Calculated mean nearest-neighbour distance, density of states near the Fermi level and density of crystals of space group P-6m2

This table holds 11 crystals of space group P-6m2. Its columns give the mean nearest-neighbour distance, density of states near the Fermi level and density. All values came from PBE calculations in VASP 6.6.1.

```
crystal     mean nearest-neighbour distance (Å)  DOS within 0.2 eV of the Fermi level (states/eV per atom)  density (g/cm³)
Cd3Pb3B2C2                                2.430                                                      0.428            8.324
NiAuSn2                                   2.642                                                      0.420           10.044
NdCoAuSi3                                 2.577                                                      1.119            8.089
Mn6InSn                                   2.530                                                      1.089            8.357
Hf6GaSn                                   3.080                                                      0.569           12.435
Cu6TeC                                    2.203                                                      0.190            7.428
Rb2HfCdSe4                                2.778                                                      0.551            4.484
Cd2TeSe                                   2.958                                                      0.151            6.743
InSb2P3                                   2.688                                                      0.371            4.602
Hf3MoN4                                   2.233                                                      0.531           12.666
Ti4AlInO2                                 2.323                                                      0.663            5.494
```

Density of states near the Fermi level and density showed no clear relation in this table.